Crystals that contain sodium: band gap, density, formation energy and volume per atom

We report here the band gap, density, formation energy and volume per atom of 7 crystals that contain sodium, each calculated with r2SCAN in VASP 6.6.1.

| crystal | band gap (eV) | density (g/cm³) | formation energy (eV/atom) | volume per atom (Å³) |
|---|---|---|---|---|
| NaLi3C2O6 (C2/m) | 5.05 | 2.242 | −1.903 | 10.1 |
| NaO (P-62m) | 2.46 | 2.686 | −1.256 | 12.1 |
| NaInF2 (R-3m) | 0.00 | 4.918 | −2.372 | 14.8 |
| NaZnAs (half-Heusler) | 0.36 | 4.436 | −0.408 | 20.4 |
| Na4Se5S (Cm) | 0.92 | 3.545 | −0.776 | 24.3 |
| Na4PtRuSb4 (C2/m) | 0.00 | 5.747 | −0.343 | 25.3 |
| NaSn5 (P-42_1m) | 0.00 | 5.700 | −0.073 | 29.9 |

The density ranges from 2.242 g/cm³ for NaLi3C2O6 to 5.747 g/cm³ for Na4PtRuSb4. A higher density mostly goes together with a smaller band gap.